## Crystals of space group C2/m that contain molybdenum: formation energy, density and volume per atom

We ran MACE-MPA-0 calculations in MACE 0.3.16 on 9 crystals of space group C2/m that contain molybdenum, and what you see in the table are the resulting formation energy, density and volume per atom.

| crystal | formation energy (eV/atom) | density (g/cm³) | volume per atom (Å³) |
|---|---|---|---|
| Ti2MoSnS8 | -0.849 | 3.756 | 20.88 |
| WMo4 | -0.001 | 11.975 | 15.74 |
| W3Mo4 | -0.001 | 14.011 | 15.84 |
| NbW2Mo2 | -0.056 | 13.296 | 16.30 |
| HfTa2Mo2C5 | -0.457 | 11.771 | 11.18 |
| TiMo2SnS8 | -0.671 | 4.125 | 20.63 |
| TiMo7 | -0.094 | 9.473 | 15.77 |
| Ta4NbMo | -0.061 | 14.267 | 17.70 |
| NbW2Mo3 | -0.056 | 12.782 | 16.21 |

For the formation energy, the 3 crystals that contain titanium give a mean of -0.538 eV/atom, and all the others a mean of -0.105 eV/atom. Now compare formation energy with density: crystals with a higher formation energy mostly have a higher density too. If you compare WMo4 with Ta4NbMo, it goes against the trend. WMo4 has the higher formation energy (-0.001 eV/atom against -0.061 eV/atom), and still its density (11.975 g/cm³) is lower than that of Ta4NbMo (14.267 g/cm³). So a word of caution: whether every crystal here can be made is not something these calculations show, and a few are known only on paper.